Calculated elastic constant C44 and Poisson's ratio for 16 crystals that contain manganese. Method: PET-OMat-S. Code: UPET.

| crystal | C44 (GPa) | Poisson's ratio |
|---|---|---|
| NbMn (R-3m) | 29.1 | 0.434 |
| TiVMnCu (P4mm) | 44.0 | 0.369 |
| MnFe2 (P-3m1) | 67.7 | 0.323 |
| MnFe3Co2 (P4/mmm) | 120.1 | 0.306 |
| MnCo2Si (Heusler) | 143.2 | 0.300 |
| Mn3GaN (Pm-3m) | 62.1 | 0.297 |
| Li2MnSn (Heusler) | 53.5 | 0.288 |
| MnFeCoNi9 (P4mm) | 131.1 | 0.276 |
| MnPd4 (I4/mmm) | 77.7 | 0.268 |
| Mn6FePtN2 (P4/mmm) | 53.4 | 0.260 |
| MgMn6Al2GaAs3 (P-6m2) | 52.2 | 0.241 |
| Mn4N (Pm-3m) | 104.9 | 0.240 |
| MnFe2Co (P4mm) | 115.1 | 0.221 |
| MnS (rock salt) | 43.9 | 0.172 |
| MnCoNi (P3m1) | 90.2 | 0.114 |
| SrMnBiAs (I4/mmm) | 15.5 | 0.047 |

The Poisson's ratio of NbMn is the highest here, 0.434. That of SrMnBiAs is the lowest, 0.047. Checked Poisson's ratio against elastic constant C44. No clear relation in this set. MnCo2Si and Mn3GaN barely differ in Poisson's ratio (0.300, 0.297). In elastic constant C44 they are well apart (143.2 GPa, 62.1 GPa).